The table holds calculated formation energy, density and mean nearest-neighbour distance. It covers 7 crystals that contain titanium. The calculations used MACE-MPA-0 in MACE.

```
crystal	structure	formation energy (eV/atom)	density (g/cm³)	mean nearest-neighbour distance (Å)
YTi2AgO6	Pmn2_1	-2.840	5.6	1.99
SrTiSnPbO6	R3m	-2.407	7.0	2.13
TiGeO3	P4mm	-2.315	4.2	1.92
Hf3TiSe8	Pmm2	-1.178	5.5	2.58
TiZnPt2	Heusler	-0.748	13.7	2.71
Ti2SnPbSe6	P4/mmm	-0.569	6.1	2.68
HfTiTe4	P-4m2	-0.429	7.0	2.88
```

The highest formation energy belongs to HfTiTe4, at -0.429 eV/atom. The lowest formation energy belongs to YTi2AgO6, at -2.840 eV/atom. There is a positive tendency. Where the formation energy is higher, the mean nearest-neighbour distance is mostly larger too.

An exception: TiGeO3 has a higher formation energy than YTi2AgO6 (-2.315 eV/atom against -2.840 eV/atom). Its mean nearest-neighbour distance is smaller all the same (1.92 Å against 1.99 Å). For the 3 crystals that contain oxygen, the formation energy averages -2.521 eV/atom. The remaining crystals average -0.731 eV/atom.